**Table of crystals that contain antimony with elastic constant C44 and minimum direct gap**

The following table holds elastic constant C44 and minimum direct gap of 11 crystals that contain antimony, as computed with PBE in VASP.

```
crystal        structure  C44 (GPa)  minimum direct gap (eV)
Zr2Co2SbAs           R3m       83.8                      1.1
TiCoSb      half-Heusler       67.5                      1.7
Al4SbAs2P          P-42m       48.4                      0.6
YNiSb       half-Heusler       47.4                      1.2
Al4Sb3As           P-43m       39.0                      0.9
GaAlSb2            P-4m2       36.2                      0.3
AlGaSbP             P3m1       28.0                      0.2
BaMg2Sb2           P-3m1       26.3                      1.4
Al2GaSb3            P3m1       25.7                      0.4
GaAlSb2              R3m       25.4                      0.2
TlSbO3               R-3        3.6                      2.5
```

Among these crystals, Zr2Co2SbAs shows the highest elastic constant C44 (83.8 GPa), while TlSbO3 shows the lowest (3.6 GPa). Comparing the minimum direct gap with the elastic constant C44 across the table reveals no clear pattern. The 3 crystals that contain arsenic have a mean elastic constant C44 of 57.1 GPa. The others average 32.5 GPa.